Table of lattice parameter a, elastic constant C11 and minimum optical phonon frequency for crystals of the Cu3Au type

Calculated here with MACE-MPA-0 in MACE: lattice parameter a, elastic constant C11 and minimum optical phonon frequency of 8 crystals of the Cu3Au type, one row per crystal.

| crystal | a (Å) | C11 (GPa) | min. optical phonon at Γ (cm⁻¹) |
|---|---|---|---|
| FePt3 | 3.91 | 346.9 | 116 |
| Zn3Au | 3.95 | 121.9 | 56 |
| TaCo3 | 3.65 | 343.2 | 141 |
| Fe3Pt | 3.74 | 191.5 | 127 |
| FeNi3 | 3.55 | 307.7 | 195 |
| Ti3Au | 4.07 | 142.8 | 99 |
| FePd3 | 3.90 | 237.5 | 130 |
| ScIn3 | 4.54 | 83.9 | 83 |

Looking down the elastic constant C11 column, the values run from 83.9 GPa for ScIn3 to 346.9 GPa for FePt3. On the whole, elastic constant C11 and minimum optical phonon frequency rise together. Where the elastic constant C11 is higher, the minimum optical phonon frequency is mostly higher too.

An exception is FePt3 against FeNi3. Its elastic constant C11 is higher (346.9 GPa against 307.7 GPa), yet its minimum optical phonon frequency is lower (116 cm⁻¹ against 195 cm⁻¹). For FeNi3 307.7 GPa, FePd3 237.5 GPa, FePt3 346.9 GPa, where only one element changes down a group, the elastic constant C11 goes up at some steps and down at others.